# Calculated mean nearest-neighbour distance and density for crystals that contain titanium

For 11 crystals that contain titanium, we calculated the mean nearest-neighbour distance and density with r2SCAN, using VASP 6.6.1, and collect the results here. No calculation is needed for the mean atomic mass, which the formula fixes.

```
crystal     structure  mean atomic mass (u)  mean nearest-neighbour distance (Å)  density (g/cm³)
TiTaNb2Ir8        R3m                162.70                                 2.64             16.8
ZrTiTa2Si4         Pm                 76.67                                 2.51              8.2
ZrTi6PtSi8         Pm                 49.89                                 2.49              5.5
TiCu2Se3         Imm2                 68.65                                 2.40              5.2
ZrTiN2         P4/mmm                 41.78                                 2.21              6.3
TiNbN2           Pmm2                 42.20                                 2.18              6.8
Ti4CN3           C2/m                 30.69                                 2.12              5.3
CaZrTiPbO6        I-4                 48.24                                 2.10              6.3
Ti2TaVO8         Pmmm                 37.97                                 1.97              5.9
SrTiAl2O6      P4/mmm                 28.54                                 1.96              4.8
LuScTi2O7          C2                 38.88                                 1.89              4.7
```

- In this set, the density is highest for TiTaNb2Ir8 (16.8 g/cm³) and lowest for LuScTi2O7 (4.7 g/cm³).
- On the whole, entries whose density is higher also show a larger mean nearest-neighbour distance.
- Despite a density of 6.3 g/cm³, higher than the 5.2 g/cm³ of TiCu2Se3, CaZrTiPbO6 has a mean nearest-neighbour distance of 2.10 Å, which is smaller than the 2.40 Å of TiCu2Se3.
- Here too the tendency fails, for TiNbN2 and ZrTi6PtSi8. TiNbN2 has the higher density (6.8 g/cm³ against 5.5 g/cm³), and still its mean nearest-neighbour distance is smaller (2.18 Å against 2.49 Å for ZrTi6PtSi8).
- For the 3 crystals that contain tantalum, the mean density is 10.3 g/cm³, compared with 5.6 g/cm³ for all other entries.